Table of ionisation energy and electron affinity for films with (010) faces

Listed here are 7 films with (010) faces with their ionisation energy and electron affinity. These are calculated values, obtained with HSE06 in VASP 6.6.1, not measurements. Before these calculations, the structures had been relaxed with another method, PBEsol.

```
crystal,crystal structure,film,ionisation energy (eV),electron affinity (eV)
HfTiO4(010),P2_12_12,10.1 Å,7.8,3.39
Sc2Ge2Te3Se2(010),Cm,5.7 Å,5.1,3.24
PdSeS(010),P2_1/c,11.5 Å,5.1,4.73
SiGe3(010),Imm2,"13.1 Å, H-capped",4.7,3.60
ScAlN2(010),Pmmn,8.7 Å,4.6,2.26
Mg2SnS3(010),Immm,13.7 Å,4.6,3.01
Ba2Sn(010),Pnma,5.5 Å,2.0,1.90
```

As a rule, crystals with a higher ionisation energy also have a larger electron affinity, though the tendency is not strict. Compare HfTiO4(010) with PdSeS(010): the ionisation energy of HfTiO4(010) is higher (7.8 eV against 5.1 eV), while its electron affinity is smaller (3.39 eV against 4.73 eV). This runs against the tendency. The highest ionisation energy in the table belongs to HfTiO4(010) (7.8 eV). The lowest ionisation energy belongs to Ba2Sn(010) (2.0 eV).